Table of formation energy, elastic constant C44 and elastic constant C13 for crystals that contain aluminium

Below are 10 crystals that contain aluminium, each with its formation energy, elastic constant C44 and elastic constant C13 as calculated with PBEsol in VASP.

| crystal | formation energy (eV/atom) | C44 (GPa) | C13 (GPa) |
|---|---|---|---|
| AlInSbP (P-4m2) | -0.17 | 36.8 | 46.0 |
| AlIn2As3 (P-3m1) | -0.11 | 37.3 | 64.8 |
| ScAlBi2O6 (P-6m2) | -2.19 | 81.8 | 129.7 |
| LaYAl2O6 (P-3m1) | -3.25 | 116.2 | 146.2 |
| AlGa3As2N2 (P-4m2) | -0.41 | 65.9 | 83.6 |
| AlGaIn3As5 (R3m) | -0.24 | 27.1 | 33.7 |
| AlGa3Sb3As (R3m) | -0.15 | 29.1 | 28.2 |
| Ti2AlCuO6 (R3) | -2.67 | 73.5 | 128.7 |
| Al2BiAs (P-4m2) | -0.11 | 37.8 | 41.6 |
| AlMo3 (P4/mmm) | 0.02 | 84.0 | 191.0 |

The elastic constant C44 ranges from 27.1 GPa for AlGaIn3As5 up to 116.2 GPa for LaYAl2O6. Crystals with a higher elastic constant C44 mostly have a higher elastic constant C13 too. Compare LaYAl2O6 and AlMo3. The elastic constant C44 of LaYAl2O6 is higher, 116.2 GPa against 84.0 GPa, but its elastic constant C13 is lower: 146.2 GPa against 191.0 GPa. If we group by whether the crystals contain oxygen, the 3 that do average 90.5 GPa in elastic constant C44, and the others 45.4 GPa.